### Films with (001) faces: minimum direct gap, electron affinity and ionisation energy

The data set contains 20 films with (001) faces. For each, the minimum direct gap, electron affinity and ionisation energy were calculated with revTPSS, using VASP 6.6.1. The crystal structures were relaxed beforehand with PBEsol.

| crystal | crystal structure | film | minimum direct gap (eV) | electron affinity (eV) | ionisation energy (eV) |
|---|---|---|---|---|---|
| Na3AlP2(001) | Ibam | 4.5 Å | 1.229 | 1.89 | 2.8 |
| Ba2HfO4(001) | I4/mmm | 20.0 Å | 3.192 | 0.71 | 3.7 |
| Ba2ZnO3(001) | C2/c | 12.4 Å | 2.636 | 1.48 | 4.1 |
| Zn3SbP5(001) | – | 14 Å, Sb at the surface | 1.819 | 3.10 | 4.4 |
| HfO2(001) | rutile | 4.8 Å | 2.788 | 1.90 | 4.7 |
| Ta3In3Te4O8(001) | – | 8 Å, Te at the surface | 0.733 | 4.54 | 4.8 |
| MgZnO2(001) | – | 8 Å, Zn at the surface | 2.683 | 3.44 | 4.9 |
| MgO(001) | – | 8 Å, Mg at the surface | 3.796 | 1.40 | 5.2 |
| TiO2(001) | P4_2/mnm | 7.4 Å | 1.806 | 3.92 | 5.6 |
| Ta3In3Se4O8(001) | – | 8 Å, Se at the surface | 0.999 | 5.46 | 6.0 |
| SnS2(001) | Fd-3m | 10.4 Å | 1.050 | 4.95 | 6.0 |
| ZnSn2O5(001) | Cmcm | 5.1 Å | 0.267 | 5.76 | 6.0 |
| KF(001) | rock salt | 21.2 Å | 5.486 | 0.55 | 6.0 |
| SnSO(001) | P2_13 | 11.5 Å | 1.234 | 5.08 | 6.3 |
| LiAlO2(001) | P4_12_12 | 6.3 Å | 4.048 | 2.30 | 6.3 |
| SnO2(001) | rutile | 8.0 Å | 0.725 | 5.70 | 6.4 |
| CaBr2(001) | Pnnm | 10.8 Å | 4.809 | 1.72 | 6.5 |
| TaInO4(001) | – | 8 Å, O at the surface | 2.804 | 3.77 | 6.6 |
| ZrHfO4(001) | P2_1/c | 5.4 Å | 3.837 | 2.89 | 6.7 |
| LiCl(001) | rock salt | 10.1 Å | 6.266 | 0.91 | 7.1 |

LiCl(001) shows the largest minimum direct gap in the set, 6.266 eV, while ZnSn2O5(001) shows the smallest, 0.267 eV. The electron affinity and the minimum direct gap broadly move in opposite directions: where the electron affinity is larger, the minimum direct gap is usually smaller. TaInO4(001) and Na3AlP2(001) run against the tendency: with an electron affinity of 3.77 eV against 1.89 eV, TaInO4(001) has the larger electron affinity, whereas its minimum direct gap, 2.804 eV against 1.229 eV, is larger. Averaged over the 4 crystals that contain tin, the minimum direct gap is 0.819 eV, while the remaining crystals average 3.058 eV.